**Band gap and effective electron mass of crystals of four elements**

For this table we took 6 crystals of four elements and ran PBEsol calculations in GPAW 26.7.0 to get their band gap and effective electron mass. All the crystal structures had been relaxed beforehand with rVV10, and those were the structures the calculations used. Unlike the other columns, the mean atomic mass needed no calculation, since the formula fixed it.

```
crystal      structure  band gap (eV)  mean atomic mass (u)  electron mass (mₑ)
AgBP2S6             C2            1.0                    37                0.94
MgZn2Ge3O6        P3m1            0.7                    39                0.77
MgZn2Sn3O6        P3m1            0.6                    51                0.64
AlB2AsN2            Cm            1.1                    25                0.47
Ge3SnTe2Se2         Pm            0.5                    94                0.24
AlGa4InN6         Cmm2            0.7                    42                0.12
```

As a tendency rather than a strict rule, the crystals with the larger band gaps had the lower mean atomic masses. For band gap, the range ran from 0.5 eV for Ge3SnTe2Se2 up to 1.1 eV for AlB2AsN2. Band gaps from PBEsol tend to be smaller than the measured ones.